## Computed density and volume per atom for crystals that contain caesium

For 13 crystals that contain caesium, the following table gives the density and volume per atom as calculated with MACE-MPA-0+D3(BJ) in MACE 0.3.16. We did not calculate the mean atomic mass. It is simply worked out from the chemical formula.

\begin{tabular}{lrrrr}
\hline
crystal & structure & density (g/cm³) & volume per atom (Å³) & mean atomic mass (u) \\
\hline
Cs2AsPH4O8 & Pm & 3.4 & 15.22 & 31.5 \\
CsCSN & Pnma & 3.0 & 26.24 & 47.7 \\
CsLiTa2O6 & Amm2 & 7.4 & 13.40 & 59.8 \\
CsAsO2 & Pbcm & 4.4 & 22.88 & 60.0 \\
CsCl & CsCl type & 4.0 & 35.27 & 84.2 \\
CsPbCl3 & cubic perovskite & 4.0 & 36.76 & 89.3 \\
CsBr & P6\_3/mmc & 3.0 & 58.67 & 106.4 \\
Cs3BiBr6 & Fm-3m & 3.8 & 47.19 & 108.7 \\
Cs2BaPbBr6 & P4/mmm & 4.0 & 45.54 & 109.0 \\
CsRbPb2Br6 & P4/mmm & 4.4 & 41.65 & 111.2 \\
CsPbBr3 & cubic perovskite & 4.6 & 41.93 & 116.0 \\
Cs2Pt3Se2S2 & Fmm2 & 7.4 & 26.60 & 119.2 \\
Cs2BaPbI6 & P4/mmm & 4.1 & 55.02 & 137.2 \\
\hline
\end{tabular}

On the whole, crystals with a larger volume per atom also have a higher mean atomic mass, though not every pair follows this. CsBr goes against this: its volume per atom is larger than that of Cs2Pt3Se2S2 (58.67 Å³ against 26.60 Å³), yet its mean atomic mass is lower (106.4 u against 119.2 u). CsCSN and Cs2Pt3Se2S2 have nearly the same volume per atom (26.24 Å³ and 26.60 Å³), but their mean atomic mass differs clearly (47.7 u against 119.2 u).